**Calculated densities of states near the Fermi level for crystals that contain platinum**

For 12 crystals that contain platinum we calculated the densities of states near the Fermi level with AM05 in VASP, and the table collects the results. We took the structures as relaxed with r2SCAN and did not relax them again. Unlike the other columns, the mean atomic mass is fixed by the formula alone.

| crystal | DOS within 0.2 eV of the Fermi level (states/eV per atom) | mean atomic mass (u) |
|---|---|---|
| NiPtSiGe (P2_1/m) | 0.4 | 89 |
| CoPtSiGe (Pmn2_1) | 0.2 | 89 |
| PdPtSi2 (P2_1/m) | 0.2 | 89 |
| Cu4Pt (R-3m) | 0.3 | 90 |
| MnCo5Pt2 (I4/mmm) | 1.3 | 92 |
| Ni2Pt2SiGe3 (Pm) | 0.4 | 94 |
| Ta4PtSnC4 (P3m1) | 0.6 | 109 |
| PtSnPb4C4 (P3m1) | 0.5 | 119 |
| PtIrSiGe (Pmn2_1) | 0.1 | 122 |
| PtSn4 (Ccce) | 0.3 | 134 |
| Pt6SiGe2 (P-6) | 0.2 | 149 |
| AlPt4 (I4/m) | 1.1 | 161 |

The density of states near the Fermi level spans from 0.1 states/eV per atom for PtIrSiGe up to 1.3 states/eV per atom for MnCo5Pt2. Sorting by density of states near the Fermi level tells you little about the mean atomic mass. The two don't follow each other in any obvious way in this set. The 6 crystals that contain silicon have a mean density of states near the Fermi level of 0.2 states/eV per atom. For the rest, the mean is 0.7 states/eV per atom.